# Calculated density and density of states near the Fermi level for crystals that contain carbon

This entry collects density and density of states near the Fermi level of 9 crystals that contain carbon, each obtained with MS0 in VASP.

| crystal | structure | density (g/cm³) | DOS within 0.2 eV of the Fermi level (states/eV per atom) |
|---|---|---|---|
| WMoSiC | Pmm2 | 10.37 | 0.451 |
| GaMo2C | P6_3/mmc | 8.65 | 0.528 |
| Y2C | R-3m | 4.53 | 0.692 |
| TaNbC2 | P-6m2 | 11.18 | 0.372 |
| VWSiC | Pmm2 | 9.21 | 0.487 |
| Zr4CN3 | Cmmm | 7.08 | 0.284 |
| Zr2GaC | P6_3/mmc | 6.48 | 0.327 |
| Hf2GaC | P6_3/mmc | 11.43 | 0.276 |
| ZrC | rock salt | 6.57 | 0.135 |

Sorting by density does not bring the densities of states near the Fermi level into any clear order.